Table of minimum optical phonon frequency and lattice parameter b for crystals of space group P2_1

I used VASP with PBE to calculate the minimum optical phonon frequency and lattice parameter b for 12 crystals of space group P2_1. The table gives the values I obtained. I added the mean atomic mass for comparison. It is taken from the formula and is not an output of the calculations.

| crystal | mean atomic mass (u) | min. optical phonon at Γ (cm⁻¹) | b (Å) |
|---|---|---|---|
| CsAsH2O4 | 34.23 | 33.79 | 6.7445 |
| NiRuSi2 | 53.98 | 133.56 | 4.6450 |
| ZrSiN2O | 32.66 | 119.77 | 5.1135 |
| HfWO4 | 71.05 | 109.27 | 5.0410 |
| Ni2AsPS2 | 47.90 | 124.70 | 5.6320 |
| GaCo2As | 65.63 | 116.97 | 4.6234 |
| Ru2Sb2TeS | 100.89 | 84.87 | 6.4164 |
| CsSbH2O4 | 40.09 | 33.04 | 7.0236 |
| FeNiSi2 | 42.68 | 164.34 | 4.4749 |
| TiSiN2O | 23.99 | 149.03 | 5.0690 |
| NiRuSiGe | 65.12 | 105.20 | 4.6824 |
| LuNbO4 | 55.31 | 105.41 | 5.1683 |

Crystals with a higher minimum optical phonon frequency mostly have a smaller lattice parameter b, though this is a tendency and not a strict rule. For Ni2AsPS2 and NiRuSiGe, the relation is reversed. The minimum optical phonon frequency of Ni2AsPS2 is higher (124.70 cm⁻¹ against 105.20 cm⁻¹), but its lattice parameter b is larger (5.6320 Å against 4.6824 Å). For the 5 crystals that contain silicon, I got a mean minimum optical phonon frequency of 134.38 cm⁻¹, compared with 86.86 cm⁻¹ for all other crystals in the table. Of all the crystals in the table, FeNiSi2 has the highest minimum optical phonon frequency (164.34 cm⁻¹) and CsSbH2O4 the lowest (33.04 cm⁻¹).